For 8 films with (0001) faces, we calculated ionisation energy, surface energy and mean nearest-neighbour distance with LDA, using VASP. The results are given in the following table.

```
crystal        crystal structure    film  ionisation energy (eV)  surface energy (J/m²)  mean nearest-neighbour distance (Å)
LiNbO3(0001)                 R-3  13.9 Å                   6.967                   0.38                               1.9113
LaCl3(0001)               P6_3/m  10.8 Å                   6.980                   0.53                               2.7932
Ag3AuS2(0001)                R32   5.5 Å                   5.488                   0.93                               2.2809
Gd2O3(0001)                P-3m1  11.5 Å                   6.047                   1.04                               2.2807
MgSnO3(0001)                 R-3   9.3 Å                   6.302                   1.18                               1.9744
GeO2(0001)                P3_221   5.6 Å                   8.260                   1.98                               1.6936
Al2O3(0001)                 R-3c  10.8 Å                   6.669                   2.08                               1.7966
Si3N4(0001)               P6_3/m   7.2 Å                   5.988                   3.14                               1.6731
```

Of all entries, Si3N4(0001) shows the smallest mean nearest-neighbour distance, 1.6731 Å, and LaCl3(0001) the largest, 2.7932 Å. There is a general tendency for the surface energy to be lower in crystals whose mean nearest-neighbour distance is larger.

Not every pair follows the rule. For Ag3AuS2(0001) the mean nearest-neighbour distance is 2.2809 Å and for LiNbO3(0001) it is 1.9113 Å, yet the surface energy of Ag3AuS2(0001) (0.93 J/m²) is higher than that of LiNbO3(0001) (0.38 J/m²). Although GeO2(0001) and Si3N4(0001) are very close in mean nearest-neighbour distance, at 1.6936 Å and 1.6731 Å, their values of the surface energy, 1.98 J/m² and 3.14 J/m², are clearly apart.